**The minimum optical phonon frequency, Poisson's ratio and elastic constant C12 of crystals of space group P3m1**

Calculations with PET-OMat-S in UPET 0.3.1 supplied the minimum optical phonon frequency, Poisson's ratio and elastic constant C12 of the 10 crystals of space group P3m1 shown in the table.

```
crystal,min. optical phonon at Γ (cm⁻¹),Poisson's ratio,C12 (GPa)
VWN2,94,0.228,214.39
Ta3Nb5P8,56,0.240,119.64
ZrHfTi4N6,84,0.259,147.68
Al3P2N,90,0.295,60.04
MnFePd9Pt,68,0.336,111.87
Mn2TeS,41,0.365,24.80
NiPt2Rh,36,0.391,167.51
InAg2Au,48,0.403,56.49
InAgAuPd,51,0.404,73.38
TiInAs2,35,0.429,53.21
```

VWN2 shows the highest minimum optical phonon frequency in the table (94 cm⁻¹), while TiInAs2 shows the lowest minimum optical phonon frequency (35 cm⁻¹). Crystals with a higher Poisson's ratio generally have a lower minimum optical phonon frequency. Al3P2N has a higher Poisson's ratio than Ta3Nb5P8 (0.295 against 0.240), yet its minimum optical phonon frequency is higher, at 90 cm⁻¹ against 56 cm⁻¹.